### Calculated bulk modulus, density and volume per atom of crystals of two elements

The table lists the bulk modulus, density and volume per atom of 10 crystals of two elements, as calculated with LDA in the unnamed code.

```
crystal	structure	bulk modulus (GPa)	density (g/cm³)	volume per atom (Å³)
CsH	rock salt	12	3.92	28.4
NiO2	R-3m	27	4.85	10.4
TeO2	P2_12_12_1	30	6.32	14.0
GaSb	Immm	66	7.19	22.1
GaP	R-3m	84	4.26	19.6
Al2Cu	I4/mcm	115	4.64	14.0
NbP	I4_1md	209	6.71	15.3
AlIr	CsCl type	260	13.89	13.1
RuB2	Pmmn	314	7.82	8.7
TaC	rock salt	359	14.92	10.7
```

Among the crystals listed, TaC has the highest bulk modulus, at 359 GPa, and CsH the lowest, at 12 GPa. Where the density is higher, the bulk modulus is, as a rule, higher too. Against this trend, the bulk modulus of NiO2 (27 GPa) is lower than that of GaP (84 GPa), even though the density of NiO2 (4.85 g/cm³) is higher than that of GaP (4.26 g/cm³).